The table reports surface energy and band gap for 13 films with (11-20) faces that contain boron. These values were not measured but calculated, with PBEsol in GPAW 26.7.0.

\begin{tabular}{lrrrr}
\hline
crystal & crystal structure & film & surface energy (J/m²) & band gap (eV) \\
\hline
ScBN2(11-20) & P3m1 & 4.6 Å & -0.1 & 1.39 \\
InBSb2(11-20) & P3m1 & 6.1 Å & 0.1 & 0.00 \\
AlBSbN(11-20) & R3m & 8.5 Å & 0.6 & 0.00 \\
B3BiSbAs(11-20) & P3m1 & 7.3 Å & 1.1 & 0.16 \\
B2CS(11-20) & R3m & 5.8 Å & 1.3 & 0.49 \\
AlBAsN(11-20) & R3m & 4.9 Å & 1.3 & 0.30 \\
MgBC(11-20) & P-6m2 & 4.3 Å & 1.8 & 0.00 \\
B3AsP2(11-20) & P3m1 & 6.5 Å & 1.9 & 0.46 \\
MoB2(11-20) & P6/mmm & 10.6 Å & 2.5 & 0.00 \\
BN(11-20) & wurtzite & 10.2 Å & 2.8 & 3.98 \\
NbB2(11-20) & P6/mmm & 6.2 Å & 3.0 & 0.00 \\
LiBC(11-20) & P6\_3/mmc & 4.1 Å & 3.2 & 0.30 \\
ScB2(11-20) & P6/mmm & 7.8 Å & 3.3 & 0.00 \\
\hline
\end{tabular}

For the crystals considered here, surface energy and band gap vary largely independently of each other. When the table is divided into the 3 crystals that contain antimony and the others, mean surface energies of 0.6 J/m² and 2.1 J/m² are found, respectively.